Crystals of space group Fmm2 that contain germanium: calculated Debye temperature and lattice parameter c

Below are calculated values of the Debye temperature and lattice parameter c for 7 crystals of space group Fmm2 that contain germanium, obtained with SevenNet-l3i5 in SevenNet 0.13.0.

| crystal | elastic Debye temperature (K) | c (Å) |
|---|---|---|
| W3Si4Ge2 | 416 | 7.987 |
| W3Si2Ge4 | 389 | 8.104 |
| W3SiGe5 | 364 | 8.183 |
| V4Co2Ni2Si3Ge | 378 | 11.011 |
| V4Co2Ni2SiGe3 | 321 | 11.109 |
| Li2ZnGeSe2S2 | 254 | 11.729 |
| ZnAg2GeSe2S2 | 198 | 12.418 |

The largest lattice parameter c in the table belongs to ZnAg2GeSe2S2, at 12.418 Å, while W3Si4Ge2 has the smallest, at 7.987 Å. There is a general tendency for the lattice parameter c to be smaller where the Debye temperature is higher. V4Co2Ni2Si3Ge and W3SiGe5 go against this tendency: with a Debye temperature of 378 K, V4Co2Ni2Si3Ge exceeds W3SiGe5 (364 K) in this respect, yet its lattice parameter c, 11.011 Å, is larger than that of W3SiGe5, 8.183 Å. The 3 crystals that contain tungsten have a mean lattice parameter c of 8.091 Å, compared with 11.567 Å for the others.